Here you will find calculated values of the density of states near the Fermi level and work function for 10 films with (100) faces. The calculations were done with WC in GPAW. Before these calculations, all structures were relaxed with a different method, PBEsol.

| crystal | crystal structure | film | DOS within 0.2 eV of the Fermi level (states/eV per atom) | work function (eV) |
|---|---|---|---|---|
| HfSi(100) | Pnma | 3.4 Å | 0.87 | 3.2 |
| CeRh2P2(100) | P4/nmm | 6.2 Å | 1.33 | 4.0 |
| TaWMo(100) | – | 8 Å, Mo at the surface | 0.98 | 4.1 |
| Ta5Re2W5Mo3(100) | – | 8 Å, Re at the surface | 1.00 | 4.2 |
| TiAl3(100) | I4/mmm | 7.6 Å | 0.73 | 4.4 |
| CoCuGe2(100) | Pmn2_1 | 8.7 Å | 0.59 | 4.6 |
| MnP(100) | Pnma | 7.7 Å | 0.84 | 4.9 |
| Co3BP2(100) | – | 8 Å, B at the surface | 0.63 | 4.9 |
| Au3Pd(100) | I4/mmm | 6.1 Å | 0.34 | 5.2 |
| VO2(100) | P4_2/mnm | 11.3 Å | 0.46 | 5.8 |

There is a tendency, with some exceptions, for the work function to be smaller in crystals where the density of states near the Fermi level is higher. Ta5Re2W5Mo3(100) and HfSi(100) go against this tendency. The density of states near the Fermi level of Ta5Re2W5Mo3(100) (1.00 states/eV per atom) is higher than that of HfSi(100) (0.87 states/eV per atom), yet its work function (4.2 eV) is larger than the work function of HfSi(100) (3.2 eV).